Band gap and ionisation energy across sheets that contain bromine

Here are calculated band gap and ionisation energy for 6 sheets that contain bromine. The calculations were done with r2SCAN in GPAW. I used structures that had already been relaxed with rev-vdW-DF2.

| crystal | form | band gap (eV) | ionisation energy (eV) |
|---|---|---|---|
| CoSBr | single layer | 0.255 | 6.03 |
| VBr3 | 2 layers | 0.414 | 6.21 |
| CrSBr | single layer | 1.164 | 6.52 |
| Ge2PBr | 2 layers | 1.361 | 5.68 |
| GaSBr | 2 layers | 1.758 | 6.73 |
| PbBr2 | single layer | 3.242 | 7.31 |

Where the band gap is larger, the ionisation energy is usually higher too. One exception is Ge2PBr: its band gap is larger than that of VBr3 (1.361 eV against 0.414 eV), yet its ionisation energy is lower (5.68 eV against 6.21 eV). Band gap ranges from 0.255 eV for CoSBr up to 3.242 eV for PbBr2.